## Data set: crystals that contain tellurium and their volume per atom and density

The table lists 11 crystals that contain tellurium together with their volume per atom and density. All values were calculated with PBEsol in VASP.

\begin{tabular}{lrrr}
\hline
crystal & structure & volume per atom (Å³) & density (g/cm³) \\
\hline
GaAgTeSe & Cm & 22.095 & 7.218 \\
Li3TaTe2Se2 & Cc & 32.020 & 3.986 \\
In5AgTe8 & C2 & 34.173 & 5.910 \\
Pd2PtSnTe4 & Pm & 23.472 & 9.171 \\
Hg4Te3Se & I-42m & 33.144 & 7.917 \\
IrTe2 & Pa-3 & 22.412 & 11.050 \\
PtTeO & P3m1 & 16.045 & 11.684 \\
SnTe & zinc blende & 44.493 & 4.596 \\
Cd2Hg2TeO3 & P4/mmm & 18.065 & 9.211 \\
Zn5CdTe3Se3 & P3m1 & 26.077 & 5.620 \\
Tl5Te3 & I4/mcm & 30.649 & 9.513 \\
\hline
\end{tabular}

Of all the crystals, SnTe has the largest volume per atom, with 44.493 Å³. At the other end stands PtTeO, with 16.045 Å³. Next we compare the volume per atom with the density. Crystals with a larger volume per atom mostly have a lower density.

An exception to the trend: Tl5Te3 has a larger volume per atom than GaAgTeSe (30.649 Å³ against 22.095 Å³), but a higher density (9.513 g/cm³ against 7.218 g/cm³). The density of a crystal is its mean atomic mass divided by its volume per atom. For Tl5Te3 the volume per atom is the larger one. Its mean atomic mass, however, is 175.59 u, compared with 96.04 u for GaAgTeSe. This heavier mass makes Tl5Te3 the denser of the two. Compare GaAgTeSe and IrTe2. Their volumes per atom are nearly equal, 22.095 Å³ and 22.412 Å³. Their densities differ clearly, 7.218 g/cm³ against 11.050 g/cm³.